Fermi velocities in crystals of two elements

Using GPAW and MS2, I worked out the Fermi velocities of 19 crystals of two elements. The results are gathered in the table. All structures were first relaxed with PBEsol, and the calculations start from those. Unlike the other values, the mean atomic mass comes straight from the chemical formula.

```
crystal,structure,mean atomic mass (u),mean Fermi velocity (×10⁵ m/s)
Ti2S,CdI2 type,42.60,2.4
Sc3Al,Cu3Au type,40.46,2.5
GaFe3,Cu3Au type,59.31,2.8
GaFe3,Fm-3m,59.31,2.8
NiSe,wurtzite,68.83,3.8
Al3W,I4/mmm,66.20,3.8
TaGe,zinc blende,126.79,3.9
SiSn,P-3m1,73.40,4.8
LaGa2,P6/mmm,92.79,4.9
LaCu2,P6/mmm,88.67,5.5
NiSi,Pmmn,43.39,5.9
NiTe2,CdI2 type,104.63,5.9
ScB2,P6/mmm,22.19,6.1
NiSi2,fluorite,38.29,6.3
TaMo2,CdI2 type,124.28,7.6
Al2Pt,antifluorite,83.01,10.1
MgHg2,I4/mmm,141.83,10.7
Si2Sn,antifluorite,58.29,11.6
Si2Sn,I4/mmm,58.29,12.7
```

Here the Fermi velocity and the mean atomic mass appear to go their own ways. Averaging the Fermi velocity gives 9.7 ×10⁵ m/s for the 3 crystals that contain tin and 5.3 ×10⁵ m/s for all the others. The highest Fermi velocity in the table belongs to Si2Sn (I4/mmm), at 12.7 ×10⁵ m/s, and the lowest to Ti2S, at 2.4 ×10⁵ m/s.